## Results for point defects in crystals that contain zirconium: change in volume per atom and distance to the site's neighbours

The table below gives the change in volume per atom and distance to the site's neighbours of 8 point defects in crystals that contain zirconium. All values were calculated with MACE-MPA-0 in MACE.

```
crystal   crystal structure                      defect  change in volume (%)  mean distance to neighbours (Å)
ZrN               rock salt                     6.25% V                 -1.31                           2.2519
ZrHf2CN2               P3m1  Mo-doped, cell of 24 atoms                 -0.97                           2.2943
ZrTiO4                 P2/c  Hf-doped, cell of 36 atoms                 -0.48                           2.0843
ZrTiSi4                F222                    16.7% Hf                 -0.13                           2.7481
ZrTiN2                 R-3m   O-doped, cell of 32 atoms                  0.29                           2.2946
Zr4HfN5                R-3m   C-doped, cell of 30 atoms                  0.34                           2.2860
ZrHfO4                P-4m2  Sc-doped, cell of 24 atoms                  0.78                           2.1230
BaZrO3     cubic perovskite                     16.7% P                 10.15                           2.5350
```

We see no clear connection between the distance to the site's neighbours and the change in volume per atom of these crystals. Of the crystals in the table, ZrTiSi4 with 16.7% Hf has the largest distance to the site's neighbours (2.7481 Å) and Hf-doped ZrTiO4 the smallest (2.0843 Å).